In the following table, 11 crystals of space group P4/mmm are compared by their density of states near the Fermi level, Fermi velocity and maximum atomic spin moment. These values come from calculations with WC in FLEUR. Before these calculations, the crystal structures were relaxed with PBE, which is another method. It should be said that the mean atomic mass is taken from the formula and not from the calculations.

| crystal | DOS within 0.2 eV of the Fermi level (states/eV per atom) | mean Fermi velocity (×10⁵ m/s) | mean atomic mass (u) | max. spin moment of an atom (μB) |
|---|---|---|---|---|
| Co2NiPt | 1.1 | 3.19 | 93 | 1.84 |
| FeCo2Ni | 0.9 | 3.07 | 58 | 2.68 |
| LiNiO2 | 0.7 | 3.40 | 24 | 0.00 |
| MnCrS2 | 0.5 | 5.40 | 43 | 4.07 |
| MnCrTe2 | 0.5 | 5.68 | 91 | 4.18 |
| MnCrSe2 | 0.5 | 5.51 | 66 | 4.22 |
| MnGa | 0.5 | 5.13 | 62 | 2.52 |
| HfCrCN | 0.5 | 3.96 | 64 | 2.24 |
| MnAl2Cu | 0.4 | 4.49 | 43 | 2.22 |
| ZrCrN2 | 0.4 | 5.51 | 43 | 2.69 |
| Al2CoRh | 0.4 | 3.62 | 54 | 0.28 |

When the crystals are compared, those with a larger maximum atomic spin moment usually also show a higher Fermi velocity, though there may be exceptions. FeCo2Ni and MnAl2Cu go against this tendency. FeCo2Ni has the larger maximum atomic spin moment of the two (2.68 μB against 2.22 μB), but its Fermi velocity (3.07 ×10⁵ m/s) is lower than that of MnAl2Cu (4.49 ×10⁵ m/s).

The 5 crystals that contain chromium have a mean maximum atomic spin moment of 3.48 μB, while the others have a mean maximum atomic spin moment of 1.59 μB. With 2.68 μB and 2.69 μB, FeCo2Ni and ZrCrN2 are very close in maximum atomic spin moment. Their Fermi velocity, however, is 3.07 ×10⁵ m/s for FeCo2Ni and 5.51 ×10⁵ m/s for ZrCrN2. The series MnCrS2 4.07 μB, MnCrSe2 4.22 μB, MnCrTe2 4.18 μB changes only one element, which moves down a group of the periodic table. The maximum atomic spin moment does not change in a single direction along it.